Below are 11 crystals of two elements with their minimum direct gaps, calculated with AM05 using Elk. The crystal structures were relaxed beforehand with r2SCAN. Mean atomic masses were taken from the formulas rather than calculated.

```
crystal,mean atomic mass (u),minimum direct gap (eV)
PbTe (rock salt),167.40,0.79
PbSe (rock salt),143.09,0.36
SnTe (P6_3/mmc),123.16,0.43
PbS (rock salt),119.63,0.41
Rb2Se (antifluorite),83.30,2.23
RbBr (rock salt),82.69,4.36
HfO2 (rutile),70.16,3.89
SrO (rock salt),51.81,3.37
TiO2 (I4_1/amd),26.62,2.41
CaH2 (rutile),14.03,2.76
MgH2 (rutile),8.77,4.44
```

The minimum direct gap is largest for MgH2 (4.44 eV) and smallest for PbSe (0.36 eV). The mean atomic mass mostly goes down as the minimum direct gap goes up. RbBr and TiO2 run the other way. The minimum direct gap of RbBr, at 4.36 eV, is larger than the 2.41 eV of TiO2, yet the mean atomic mass of RbBr is higher, at 82.69 u against 26.62 u. Compare RbBr and MgH2. Their minimum direct gap is nearly equal, 4.36 eV and 4.44 eV, while their mean atomic mass clearly differs, 82.69 u and 8.77 u.